### Crystals of space group R-3m compared by net spin moment per atom and band gap on the k-point mesh

This table brings together 18 crystals of space group R-3m and their net spin moment per atom and band gap on the k-point mesh. The numbers come from PBE+U calculations run in VASP. Gaps under 0.1 eV are given as zero. We did not calculate the mean atomic mass. It is simply worked out from the chemical formula.

| crystal | net moment per atom (μB) | gap on the k-point mesh (eV) | mean atomic mass (u) |
|---|---|---|---|
| MnFe3Cu4O8 | 0.063 | 0.0 | 37.8 |
| VTl2AgF6 | 0.000 | 2.3 | 68.2 |
| Eu2Ga2Co15 | 0.430 | 0.0 | 69.9 |
| Rb2MgFeF6 | 0.400 | 3.8 | 36.5 |
| ZnCr3Co2O8 | 0.143 | 0.0 | 33.4 |
| Ni5BiO8 | 0.071 | 0.0 | 45.0 |
| Na5Mn4FeO10 | 1.050 | 0.0 | 27.5 |
| Rb4Fe3HgF12 | 0.600 | 0.9 | 46.9 |
| Eu2Ga2Fe15C3 | 0.740 | 0.0 | 59.9 |
| Li2Cr3NiO8 | 0.571 | 0.6 | 25.5 |
| Co2Sn3O8 | 0.000 | 0.0 | 46.3 |
| MgMn3NiO8 | 0.000 | 2.1 | 28.9 |
| Eu5Ni2B6 | 2.832 | 0.0 | 72.5 |
| Y4Hf3MnO14 | 0.136 | 1.9 | 53.2 |
| Cs2CoAuF6 | 0.000 | 0.6 | 63.6 |
| Rb2LiCr3F12 | 0.500 | 3.1 | 31.2 |
| MnCu5F8 | 0.430 | 0.0 | 37.5 |
| Li3MnFe3O8 | 0.800 | 1.7 | 24.8 |

If we split the table, the 3 crystals that contain europium come to a mean net spin moment per atom of 1.334 μB, against 0.318 μB for all others. In this table, the band gap on the k-point mesh and the net spin moment per atom show no clear relation to each other.